The table holds 8 crystals of three elements. It lists their mean nearest-neighbour distance and net spin moment per atom. The unnamed code was used to compute these with PBEsol. The mean atomic mass is a property of the formula. The calculations do not produce it.

```
crystal    structure  mean nearest-neighbour distance (Å)  net moment per atom (μB)  mean atomic mass (u)
Ca2Mn2O5        Pbam                                1.999                     0.889                    30
VFeO3            R3c                                1.898                     0.600                    31
MnFeNi6         Cmmm                                2.458                     1.212                    58
Co3Ni3Ru         R3m                                2.450                     0.879                    65
CrMoAs4         P2/m                                2.480                     0.000                    75
Mn3Ge2Pb      P6/mmm                                2.503                     0.950                    86
Co3Pd4Sn4       P3m1                                2.579                     0.042                    98
TiZnAu6       P4/mmm                                2.818                     0.000                   162
```

Crystals with a higher mean atomic mass mostly have a larger mean nearest-neighbour distance as well. This is a tendency, not a strict rule. Compare VFeO3 with Ca2Mn2O5. The mean atomic mass is higher for VFeO3, at 31 u against 30 u. The mean nearest-neighbour distance of VFeO3, 1.898 Å, is nevertheless smaller than that of Ca2Mn2O5, 1.999 Å.